We calculated the minimum direct gap and lattice parameter a of 12 crystals with the cubic perovskite structure with r2SCAN in GPAW. The results are collected in the table below.

```
crystal  minimum direct gap (eV)   a (Å)
CsCdBr3                     1.78  5.5421
CdTiO3                      1.30  3.8497
AgNbO3                      1.96  3.9524
CsMgF3                      7.97  4.1998
CsPbF3                      3.11  4.8314
KZnF3                       6.61  4.0459
NaCdCl3                     3.45  5.1595
LaScO3                      3.29  4.0496
CsZnCl3                     2.31  5.0087
TlSnF3                      1.72  4.6531
NaNbO3                      2.89  3.9377
KPbCl3                      2.38  5.6380
```

The lattice parameter a is largest for KPbCl3, at 5.6380 Å, and smallest for CdTiO3, at 3.8497 Å. For these crystals, the lattice parameter a and the minimum direct gap are not related in any obvious way. For the 4 crystals that contain oxygen, the mean lattice parameter a is 3.9474 Å, compared with 4.8848 Å for the others. KZnF3 and LaScO3 have nearly the same lattice parameter a (4.0459 Å and 4.0496 Å), but clearly different minimum direct gaps (6.61 eV and 3.29 eV).